Each of the 12 crystals of space group P-4m2 that contain arsenic in the table was calculated with PBEsol using VASP, and the columns give their bulk modulus and transverse speed of sound. Not all of these crystals are necessarily possible to make, and calculations like these do not settle the matter. Some of them exist only on paper.

| crystal | bulk modulus (GPa) | transverse speed of sound (km/s) |
|---|---|---|
| Al2Ga2SbAs3 | 64.97 | 2.84 |
| GaAl3As4 | 71.60 | 3.14 |
| In2BiAs | 43.97 | 1.64 |
| Al3CuAs2Te2 | 64.77 | 2.60 |
| Al3CuAs2S2 | 79.97 | 3.15 |
| GaIn2As2P | 62.70 | 2.46 |
| GaBAs2 | 96.25 | 3.54 |
| Al3CuAs2Se2 | 72.68 | 2.80 |
| ZrTiCo2As2 | 173.04 | 3.53 |
| In4Sb3As | 45.50 | 1.95 |
| AlGa2InAs4 | 66.32 | 2.72 |
| CdSnAs2 | 54.93 | 1.96 |

Crystals with a higher transverse speed of sound tend to have a higher bulk modulus as well, although the trend is not without exceptions. The trend does not hold for Al2Ga2SbAs3 and Al3CuAs2Se2. With 2.84 km/s, Al2Ga2SbAs3 has the higher transverse speed of sound (against 2.80 km/s for Al3CuAs2Se2), but its bulk modulus is lower: 64.97 GPa against 72.68 GPa.